**Table of computed basal-plane lattice thermal conductivity at 300 K, bulk modulus and formation energy for crystals that contain zinc**

This table collects the calculated basal-plane lattice thermal conductivity at 300 K, bulk modulus and formation energy of 17 crystals that contain zinc. UPET 0.3.1 serves for all calculations, which use PET-MAD-S 1.6. Such calculations cannot tell whether each crystal is accessible in practice. Some of the structures exist only on paper.

| crystal | structure | basal-plane lattice thermal conductivity at 300 K (W/(m K)) | bulk modulus (GPa) | formation energy (eV/atom) |
|---|---|---|---|---|
| ZnGeN2 | R-3m | 6.54 | 218 | 0.0775 |
| ZnSiN2 | R-3m | 13.53 | 249 | -0.5031 |
| Zn3Hg3Se2S4 | P3m1 | 1.60 | 59 | -0.5601 |
| ZnHgSeS | R3m | 2.16 | 57 | -0.5660 |
| Zn5Cd2Te7 | R3m | 6.90 | 44 | -0.5718 |
| ZnHgS2 | P3m1 | 1.82 | 63 | -0.5868 |
| Zn3CdTe2Se2 | P3m1 | 5.86 | 48 | -0.6557 |
| MgZn3Te2Se2 | P3m1 | 9.66 | 47 | -0.8015 |
| Zn3Cd3Se2S4 | P3m1 | 7.50 | 61 | -0.8518 |
| ZnSe | wurtzite | 18.80 | 60 | -0.8669 |
| Zn5Cd2S7 | R3m | 9.87 | 69 | -0.9412 |
| MgZn3Se4 | I-42m | 14.88 | 57 | -1.0116 |
| ZnS | wurtzite | 40.67 | 75 | -1.0217 |
| Zn3Be2SeS4 | I-4m2 | 28.97 | 80 | -1.0380 |
| MgZn4S5 | I-4m2 | 22.43 | 72 | -1.1490 |
| MgZn2SeS2 | I-4m2 | 16.56 | 65 | -1.1789 |
| Mg3Zn3Se2S4 | P3m1 | 14.70 | 61 | -1.2859 |

A higher formation energy mostly goes with a lower basal-plane lattice thermal conductivity at 300 K in this set. ZnSiN2 and Zn3CdTe2Se2 illustrate a departure: the formation energy is -0.5031 eV/atom for ZnSiN2 and -0.6557 eV/atom for Zn3CdTe2Se2, but the basal-plane lattice thermal conductivity at 300 K of ZnSiN2 (13.53 W/(m K)) is higher than that of Zn3CdTe2Se2 (5.86 W/(m K)).

We find a further counterexample in ZnS and Mg3Zn3Se2S4. With -1.0217 eV/atom, ZnS has the higher formation energy, while Mg3Zn3Se2S4 reaches -1.2859 eV/atom. The basal-plane lattice thermal conductivity at 300 K of ZnS, however, is higher, at 40.67 W/(m K) compared with 14.70 W/(m K) for Mg3Zn3Se2S4. MgZn3Se4 and ZnS show that a similar formation energy (-1.0116 eV/atom, -1.0217 eV/atom) does not imply a similar basal-plane lattice thermal conductivity at 300 K (14.88 W/(m K), 40.67 W/(m K)).